Crystals of two elements: elastic constant C11, bulk modulus, elastic constant C44 and mean nearest-neighbour distance

Below are 8 crystals of two elements. Their elastic constant C11, bulk modulus, elastic constant C44 and mean nearest-neighbour distance were calculated with PET-MAD-S 1.6. The program was UPET 0.3.1.

```
crystal  structure  C11 (GPa)  bulk modulus (GPa)  C44 (GPa)  mean nearest-neighbour distance (Å)
NbC      NiAs type     473.96              304.25        131                                 2.26
MgAu     CsCl type      92.19               76.10         52                                 2.84
InN       wurtzite     220.56              139.30         49                                 2.16
ZrRu     CsCl type     292.94              140.61         40                                 2.83
AlP       wurtzite     152.29               81.74         40                                 2.37
AuPt          R-3m     267.54              182.74         20                                 2.82
HgSe2         Pa-3      53.22               46.66         15                                 2.52
NbGe     rock salt     324.29              123.62          8                                 2.62
```

Sort the crystals by elastic constant C44. The mean nearest-neighbour distance then follows no clear trend. No crystal in the table has a mean nearest-neighbour distance above that of MgAu, which is 2.84 Å. No crystal has one below that of InN, which is 2.16 Å.